## Computed values of Young's modulus, Poisson's ratio and mean nearest-neighbour distance for crystals of space group P-4m2 that contain aluminium

This table presents the Young's modulus, Poisson's ratio and mean nearest-neighbour distance of 15 crystals of space group P-4m2 that contain aluminium. The values were computed with PET-OMAD-S using UPET.

| crystal | Young's modulus (GPa) | Poisson's ratio | mean nearest-neighbour distance (Å) |
|---|---|---|---|
| Al3InSb4 | 67.12 | 0.27 | 2.69 |
| AlIn3P4 | 85.54 | 0.30 | 2.48 |
| GaAlAs2 | 92.46 | 0.26 | 2.46 |
| GaAl3As4 | 92.62 | 0.27 | 2.46 |
| Al4SbP2N | 94.63 | 0.32 | 2.25 |
| Al2AsP | 98.87 | 0.28 | 2.40 |
| Al3InAs2N2 | 104.68 | 0.34 | 2.16 |
| GaAlP2 | 111.09 | 0.27 | 2.36 |
| LaY3Al8 | 121.61 | 0.22 | 2.91 |
| Al2PN | 168.21 | 0.27 | 2.06 |
| LuZnAlC2 | 182.71 | 0.27 | 2.18 |
| LuMgAlC2 | 208.72 | 0.20 | 2.22 |
| TiAlN2 | 210.65 | 0.32 | 1.93 |
| GaAlN2 | 269.11 | 0.26 | 1.91 |
| GaAl3N4 | 278.35 | 0.26 | 1.90 |

As a rule, those crystals whose mean nearest-neighbour distance is larger have a Young's modulus that is lower. An exception is LaY3Al8 compared with Al4SbP2N. Its mean nearest-neighbour distance is larger: 2.91 Å versus 2.25 Å. Its Young's modulus is higher: 121.61 GPa versus 94.63 GPa. A further counterexample is provided by LuMgAlC2 and Al3InAs2N2. Although the mean nearest-neighbour distance of LuMgAlC2 is larger (2.22 Å against 2.16 Å), its Young's modulus is higher, at 208.72 GPa as opposed to 104.68 GPa for Al3InAs2N2.